## Table of density of states near the Fermi level and work function for films that contain silicon

Calculated values of the density of states near the Fermi level and work function follow for 11 films that contain silicon. The method is PBEsol, and the program is GPAW 26.7.0. The structures used here are those relaxed with PBE.

| crystal | crystal structure | film | DOS within 0.2 eV of the Fermi level (states/eV per atom) | work function (eV) |
|---|---|---|---|---|
| CoNiSi2(010) | Pmn2_1 | 5.2 Å | 1.0 | 5.007 |
| TaSi2(101) | I4/mmm | 9.1 Å | 0.5 | 4.894 |
| Pd2SiGe(100) | Pmn2_1 | 5.2 Å | 0.4 | 4.678 |
| HfIrSi2(100) | Pmn2_1 | 8.1 Å | 0.4 | 4.566 |
| WSiGe(110) | I4mm | 11.6 Å | 0.6 | 4.441 |
| Mo2SiGe(100) | – | 10 Å, Mo at the surface | 0.8 | 4.338 |
| TiSiN2(11-20) | R-3m | 8.3 Å | 0.4 | 4.227 |
| Hf2TiVSi4(100) | – | 7 Å, V at the surface | 0.7 | 4.071 |
| VWMoSi2Ge(100) | – | 8 Å, V at the surface | 0.8 | 4.047 |
| CaSi2(11-20) | CdI2 type | 9.7 Å | 0.3 | 3.989 |
| CaSi(001) | – | 8 Å, Ca at the surface | 0.5 | 3.432 |

For these crystals, the density of states near the Fermi level gives no clear indication of the work function. The work function ranges from 3.432 eV for CaSi(001) to 5.007 eV for CoNiSi2(010).